Below you'll find work function, surface energy and mean nearest-neighbour distance of 10 films with (11-20) faces, as calculated with PBEsol in VASP 6.6.1.

| crystal | crystal structure | film | work function (eV) | surface energy (J/m²) | mean nearest-neighbour distance (Å) |
|---|---|---|---|---|---|
| SiC7(11-20) | P3m1 | 4.0 Å | 5.21 | 2.544 | 1.486 |
| NbVC2(11-20) | P-6m2 | 7.6 Å | 3.90 | 3.245 | 1.954 |
| Ti2AlC(11-20) | P6_3/mmc | 7.6 Å | 3.23 | 2.685 | 2.208 |
| NaCrS2(11-20) | R-3m | 3.5 Å | 3.86 | 0.605 | 2.390 |
| NiTe(11-20) | NiAs type | 4.0 Å | 4.31 | 0.506 | 2.488 |
| TaInSe2(11-20) | P-6m2 | 8.5 Å | 4.25 | 1.002 | 2.628 |
| TiW2(11-20) | CdI2 type | 6.7 Å | 4.80 | 3.007 | 2.655 |
| CrAgTe2(11-20) | P-3m1 | 4.2 Å | 4.76 | 0.355 | 2.684 |
| Mg4GaBi(11-20) | R-3m | 9.3 Å | 3.66 | 0.630 | 2.728 |
| Bi(11-20) | R-3m | 4.5 Å | 4.04 | 0.330 | 3.027 |

For these crystals, knowing the work function tells you little about the mean nearest-neighbour distance. For Ti2AlC(11-20) the work function is 3.23 eV, the smallest in the set, whereas SiC7(11-20) reaches 5.21 eV, the largest.